### Band gap, electron affinity and ionisation energy across sheets that contain bismuth

The table below holds calculated values of band gap, electron affinity and ionisation energy for 19 sheets that contain bismuth. All of them come from r2SCAN+rVV10 runs in VASP. A relaxation with PBE+D3(BJ) provides the crystal structures used here.

```
crystal,form,band gap (eV),electron affinity (eV),ionisation energy (eV)
Bi5SbTe8Se,2 layers,0.6,4.467,5.078
MnBiSbTe4,2 layers,0.5,3.980,4.525
Bi4Te4SeS,2 layers,0.7,4.554,5.285
BiSbSe2I2,2 layers,1.6,4.646,6.272
BiSbI6,3 layers,2.4,3.906,6.327
Bi2Te2S,3 layers,0.6,4.574,5.171
Bi2SbAsTe5Se,single layer,0.7,4.474,5.190
MnBi2Te2Se2,2 layers,1.1,4.318,5.440
Bi2Se2S,"parallel, Se over Se",1.0,4.992,5.977
MnBi2Te4,"parallel, Te over Te",0.8,4.020,4.863
BiI3,4 layers,2.7,3.916,6.618
BiSb3Te6,single layer,1.0,4.183,5.187
Bi2Se3,"turned 180°, Se over Se",1.0,4.989,5.958
Bi3SbTe6,single layer,1.2,4.255,5.448
Bi2Te3,2 layers,0.8,4.366,5.123
Bi2Sb2Te5Se,2 layers,0.5,4.491,5.016
Bi2TeSe2,3 layers,0.9,4.785,5.675
BiSb3Te5Se,2 layers,0.5,4.365,4.861
BiSb3Te2Se4,2 layers,0.7,4.679,5.360
```

- BiI3 has the highest ionisation energy in the table, 6.618 eV, and MnBiSbTe4 the lowest, 4.525 eV.
- Crystals with a larger band gap mostly have a higher ionisation energy as well.
- MnBi2Te4 breaks the pattern relative to Bi2Te2S. Its band gap is larger (0.8 eV against 0.6 eV), and still its ionisation energy is lower (4.863 eV against 5.171 eV).
- Crystals that contain iodine (3 of them) reach a mean ionisation energy of 6.406 eV, against 5.260 eV for the rest.